### Results for sheets that contain germanium: band gap, electron affinity and ionisation energy

This table gathers calculated values of the band gap, electron affinity and ionisation energy for 8 sheets that contain germanium. All of them come from PBE calculations run in GPAW. Before these calculations, the crystal structures had been relaxed with a different method, rev-vdW-DF2.

| crystal | form | band gap (eV) | electron affinity (eV) | ionisation energy (eV) |
|---|---|---|---|---|
| Ge2NCl | 2 layers | 0.901 | 4.38 | 5.3 |
| MnGeP2Se6 | single layer | 0.680 | 4.33 | 5.0 |
| Ge2PBr | 2 layers | 1.169 | 4.30 | 5.5 |
| GeBi2Te4 | parallel, Te over a deeper Te | 0.696 | 3.94 | 4.6 |
| TiGeO3 | single layer | 1.768 | 3.83 | 5.6 |
| GeI2 | 4 layers | 1.997 | 3.78 | 5.8 |
| Ge2SeS | 4 layers | 1.111 | 3.57 | 4.7 |
| GeC | turned 180°, C over Ge | 1.905 | 2.97 | 4.9 |

In general, a larger band gap goes along with a smaller electron affinity in these crystals, with some exceptions. The comparison between TiGeO3 and Ge2SeS departs from this pattern, since TiGeO3 has the larger band gap, 1.768 eV against 1.111 eV, while its electron affinity is larger, 3.83 eV against 3.57 eV. Looking at the band gap column, GeI2 stands at the top with 1.997 eV, whereas MnGeP2Se6, at 0.680 eV, has the smallest band gap of the table.